Computed bulk modulus, Debye temperature and elastic constant C33 for crystals of three elements

The following table gives calculated bulk modulus, Debye temperature and elastic constant C33 for 15 crystals of three elements. The calculations used PET-OMAD-S and were carried out in UPET 0.3.1.

<table>
<tr><th>crystal</th><th>structure</th><th>bulk modulus (GPa)</th><th>elastic Debye temperature (K)</th><th>C33 (GPa)</th></tr>
<tr><td>RbLuTe2</td><td>R-3m</td><td>28</td><td>159.47</td><td>52.19</td></tr>
<tr><td>Cd2TeS</td><td>P3m1</td><td>47</td><td>161.36</td><td>80.07</td></tr>
<tr><td>InSbTe2</td><td>R-3m</td><td>34</td><td>171.87</td><td>39.77</td></tr>
<tr><td>Ge2SnPb</td><td>P3m1</td><td>44</td><td>181.50</td><td>84.24</td></tr>
<tr><td>CsBiS2</td><td>R-3m</td><td>39</td><td>213.37</td><td>71.43</td></tr>
<tr><td>Zn7Te6Se</td><td>R-3m</td><td>63</td><td>224.28</td><td>86.54</td></tr>
<tr><td>AlGa2Sb3</td><td>I-4m2</td><td>48</td><td>249.46</td><td>72.71</td></tr>
<tr><td>ZnSn2S3</td><td>P-3m1</td><td>68</td><td>258.50</td><td>122.90</td></tr>
<tr><td>GaAlAs2</td><td>P-4m2</td><td>65</td><td>333.38</td><td>97.81</td></tr>
<tr><td>TiAlCu</td><td>P3m1</td><td>111</td><td>341.75</td><td>221.06</td></tr>
<tr><td>LiNbO3</td><td>R-3</td><td>84</td><td>430.27</td><td>112.58</td></tr>
<tr><td>Hf5CN4</td><td>R-3m</td><td>258</td><td>502.15</td><td>424.26</td></tr>
<tr><td>TaNbC2</td><td>P3m1</td><td>288</td><td>534.67</td><td>424.11</td></tr>
<tr><td>NbAl10W</td><td>R-3</td><td>118</td><td>562.04</td><td>255.98</td></tr>
<tr><td>GaBO3</td><td>R-3c</td><td>197</td><td>742.51</td><td>280.07</td></tr>
</table>

The highest bulk modulus in the table belongs to TaNbC2, and the lowest bulk modulus belongs to RbLuTe2. Sorting by elastic constant C33 and by bulk modulus gives broadly similar orders, since crystals with a higher elastic constant C33 tend to have a higher bulk modulus. Ge2SnPb and AlGa2Sb3 go against this tendency. The elastic constant C33 of Ge2SnPb (84.24 GPa) is higher than that of AlGa2Sb3 (72.71 GPa), yet its bulk modulus (44 GPa) is lower than the bulk modulus of AlGa2Sb3 (48 GPa). The mean bulk modulus is 163 GPa among the 3 crystals that contain niobium and 84 GPa among those that do not.